**Crystals of three elements: shear modulus and elastic constant C44**

The table covers 15 crystals of three elements. Their shear modulus and elastic constant C44 were obtained from calculations with PBEsol in VASP.

```
crystal   structure  shear modulus (GPa)  C44 (GPa)
TaMo3C4       Pm-3m                190.8      144.4
B5As2P3         R3m                146.9      134.7
Hf2Al3Ir       R-3m                100.0      106.9
YGaN2        P4/mmm                107.2      104.0
ZrTiAg       P4/nmm                 43.4       55.7
ScIrSi3        I4mm                 41.7       40.6
ZrNbO4        P-4m2                 75.2       33.5
ScAuO2     P6_3/mmc                 43.5       18.6
PdMoSi2      P4/mmm                 35.9       17.1
In2AuPd2       P3m1                 27.4       14.8
RbClO3          R3m                  9.9       11.3
NaCdSb       P4/nmm                 12.6       10.7
Rb2PtH4      I4/mmm                  7.1        7.6
Na3PSe4     P-42_1c                  9.5        7.6
Zn2AsI         P3m1                 12.5        4.6
```

Across the table, elastic constant C44 and shear modulus largely rise together. The trend does not hold for ZrTiAg compared with ZrNbO4. With an elastic constant C44 of 55.7 GPa against 33.5 GPa, ZrTiAg still has the lower shear modulus, 43.4 GPa against 75.2 GPa. In the table, Zn2AsI has the lowest elastic constant C44, 4.6 GPa, and TaMo3C4 the highest, 144.4 GPa.